Listed below are 14 crystals of two elements. Their volume per atom and density were calculated in Quantum ESPRESSO 7.5 with rev-vdW-DF2.

```
crystal    structure  volume per atom (Å³)  density (g/cm³)
CuPd       CsCl type                  13.3           10.599
GeO           P4/nmm                  14.3            5.162
RuS2            Pa-3                  14.9            6.129
InN      zinc blende                  15.7            6.804
BSe             R-3m                  16.4            4.548
PbS             Cmcm                  26.0            7.627
PbS        NiAs type                  26.6            7.466
InS             R-3m                  26.9            4.527
InCl3         P2_1/c                  28.7            3.204
InBr3         P2_1/c                  34.5            4.265
PbTe       rock salt                  34.7            8.010
WSe3          P4/mbm                  35.0            4.984
HgI           I4/mmm                  35.6            7.632
HgI2        P4_2/nmc                  40.7            6.178
```

Here, knowing density says little about volume per atom. Density is the ratio of mean atomic mass to volume per atom. Taking u and Å³, the result times 1.6605 is in g/cm³. Density is highest for CuPd (10.599 g/cm³) and lowest for InCl3 (3.204 g/cm³).